This table gives 8 selenium interstitials in crystals that contain sulfur and their gap between filled and empty levels and defect formation energy. All values come from PBE+D3(BJ) calculations run in GPAW.

```
crystal    crystal structure                                                                       defect  gap between filled and empty levels (eV)  defect formation energy (eV)
WMoSe2S2                P3m1                                            Se interstitial, cell of 25 atoms                                       0.0                          3.03
GeSn2Se5S                 Cm                                            Se interstitial, cell of 37 atoms                                       0.0                          0.69
HfSnSeS3                P3m1                                            Se interstitial, cell of 25 atoms                                       0.0                          2.04
W3MoSe4S4                 Cm                                            Se interstitial, cell of 25 atoms                                       0.3                          3.24
In2SeS                   R3m                                            Se interstitial, cell of 29 atoms                                       0.8                          1.42
HfSeS                   P3m1  Se interstitial, +1.5% biaxial strain in the (0001) plane, cell of 28 atoms                                       0.8                          2.07
W5Se4S6                   Cm                                            Se interstitial, cell of 31 atoms                                       0.9                          3.86
SeS2                      C2                                            Se interstitial, cell of 25 atoms                                       1.2                          1.03
```

The defect formation energy does not follow the gap between filled and empty levels in any clear way here. The table holds 3 crystals that contain tungsten. The mean defect formation energy is 3.38 eV for these and 1.45 eV for the rest. The energies refer to neutral defects, with atoms exchanged with the pure elements.